These are my PBE results from the unnamed code for 9 crystals that contain platinum, listing the maximum zone-centre phonon frequency without LO shift, elastic constant C44 and Young's modulus of each.

| crystal | structure | max. phonon at Γ, no LO shift (cm⁻¹) | C44 (GPa) | Young's modulus (GPa) |
|---|---|---|---|---|
| Al2Pt | I4/mmm | 424 | 92 | 122.4 |
| Al3NiPt | P3m1 | 368 | 82 | 197.3 |
| Mn6PtIr | P-6m2 | 310 | 160 | 396.4 |
| NiCu3Pt2 | P-3m1 | 261 | 52 | 196.2 |
| NiCu6Pt | Fm-3m | 256 | 81 | 141.8 |
| Cu6PtAs | Fm-3m | 225 | 59 | 117.3 |
| CuPtSn2 | P-3m1 | 207 | 48 | 87.5 |
| PdPtSn2 | P-3m1 | 196 | 53 | 94.8 |
| GdCdHgPt | F-43m | 116 | 19 | 44.0 |

In general, the maximum zone-centre phonon frequency without LO shift and the elastic constant C44 go up together here. Where the maximum zone-centre phonon frequency without LO shift is higher, the elastic constant C44 tends to be higher too. It doesn't hold for every pair. For NiCu3Pt2 I get a maximum zone-centre phonon frequency without LO shift of 261 cm⁻¹ and an elastic constant C44 of 52 GPa, for Cu6PtAs a maximum zone-centre phonon frequency without LO shift of 225 cm⁻¹ and an elastic constant C44 of 59 GPa, so NiCu3Pt2 has the higher maximum zone-centre phonon frequency without LO shift but its elastic constant C44 is lower. Of all the entries, Mn6PtIr comes out with the highest elastic constant C44 (160 GPa), while the lowest elastic constant C44 belongs to GdCdHgPt (19 GPa).